Using UPET with PET-OMat-S, the density and mean nearest-neighbour distance were calculated for 12 crystals of space group Cmcm that contain nickel, and the results are collected below. The values of mean atomic mass derive from the composition, not from the calculations.

| crystal | density (g/cm³) | mean atomic mass (u) | mean nearest-neighbour distance (Å) |
|---|---|---|---|
| NiSO4 | 3.855 | 26 | 1.576 |
| CoNi2B3 | 7.270 | 35 | 1.946 |
| Ni3SiGe | 7.343 | 55 | 2.334 |
| MnNi2Ge2 | 7.489 | 64 | 2.402 |
| Fe2CoNi | 8.321 | 57 | 2.427 |
| Al3CoNiCu | 5.796 | 44 | 2.451 |
| Hf3Ni2Si3 | 10.027 | 92 | 2.457 |
| Al3NiCuIr | 8.144 | 66 | 2.485 |
| NdAl2Ni | 5.589 | 64 | 2.579 |
| Ni2AuSn | 12.104 | 108 | 2.622 |
| ZrNi | 7.457 | 75 | 2.650 |
| K2NiAs2 | 3.497 | 57 | 2.769 |

Crystals with a higher mean atomic mass tend to have a higher density as well. The tendency does not hold for K2NiAs2 and CoNi2B3. Although K2NiAs2 has a higher mean atomic mass (57 u, against 35 u for CoNi2B3), its density of 3.497 g/cm³ is lower than the 7.270 g/cm³ of CoNi2B3. In comparison with CoNi2B3, the crystal K2NiAs2 has heavier atoms yet a lower density. The reason is the volume per atom: 27.231 Å³ for K2NiAs2 and 7.947 Å³ for CoNi2B3. In terms of density, Ni2AuSn (12.104 g/cm³) and K2NiAs2 (3.497 g/cm³) mark the two ends of the range.